Computed elastic constant C44, Young's modulus, band gap and lattice parameter a for a set of crystals with the fluorite structure

The table lists 7 crystals with the fluorite structure with their elastic constant C44, Young's modulus, band gap and lattice parameter a, calculated with PW91 in SIESTA 5.4.2.

```
crystal  C44 (GPa)  Young's modulus (GPa)  band gap (eV)   a (Å)
LaH2            49                  86.40           0.00  5.6568
SrBr2            5                  26.79           4.35  7.4508
CoSi2           83                 173.43           0.00  5.3840
SrI2             3                  20.71           3.43  8.0600
VH2             98                 240.40           0.00  4.2070
SrCl2            9                  37.06           5.34  7.0437
NbH2            81                 199.06           0.00  4.5613
```

A tendency is seen for the Young's modulus to be higher in crystals whose elastic constant C44 is higher. CoSi2 and NbH2 run against this. CoSi2 has the higher elastic constant C44 (83 GPa against 81 GPa), but its Young's modulus, 173.43 GPa, is lower than the 199.06 GPa of NbH2.